**Net spin moments per atom of crystals of four elements**

For this exercise I calculated the net spin moments per atom of 8 crystals of four elements with PW91, running VASP, and collected the results in the table below. Before these calculations, I relaxed the crystal structures with a different method, PBEsol. The formula alone fixes the mean atomic mass, so this column does not depend on the calculations.

```
crystal,mean atomic mass (u),net moment per atom (μB)
FeCo4W3P4 (Pm),80.6,0.211
MnCo4W3P4 (Pm),80.5,0.231
V6Ge7Pb2C (P3m1),77.5,0.139
MnCo5NiPt (Immm),75.4,1.425
Ba2RuPbO6 (P4/mmm),67.9,0.270
Mn6ZnSnC2 (P4/mmm),53.8,0.804
BaSrRu2O6 (Imm2),52.3,0.333
KLaRu2O6 (P4/mmm),47.6,0.000
```

The net spin moment per atom ranges from 0.000 μB for KLaRu2O6 up to 1.425 μB for MnCo5NiPt. Net spin moment per atom does not follow mean atomic mass here in any way I can make out. Averaged over the 3 crystals that contain manganese, the net spin moment per atom is 0.820 μB, against 0.191 μB for the rest.